# Log entry, crystals that contain silicon: band gaps

This table holds the band gaps for 10 crystals that contain silicon. None of it is measured: the numbers were computed with RPBE, using Quantum ESPRESSO 7.5. The crystal structures were relaxed beforehand with r2SCAN, not with the method used for these values. The mean atomic mass column is taken from the formula, not from any of the runs.

| crystal | band gap (eV) | mean atomic mass (u) |
|---|---|---|
| Y2Si2O7 (Fd-3m) | 5.1 | 31.5 |
| Hf3SiO8 (Immm) | 3.0 | 57.6 |
| Mg2SiSnN4 (C2) | 2.3 | 31.4 |
| MnSiN2 (Pna2_1) | 1.6 | 27.8 |
| SiC (zinc blende) | 1.4 | 20.0 |
| Mn2Cu4SiGeS8 (Pm) | 0.6 | 45.1 |
| ZrTi6TaSi8 (Pmm2) | 0.0 | 49.0 |
| HfTi2TaSi4 (Pmmm) | 0.0 | 70.9 |
| SiC (C2) | 0.0 | 20.0 |
| HfTi2VSi4 (Pmm2) | 0.0 | 54.7 |

The 3 crystals that contain titanium have a mean band gap of 0.0 eV. The others average 2.0 eV. In this table, the band gap and the mean atomic mass show no clear relation to each other.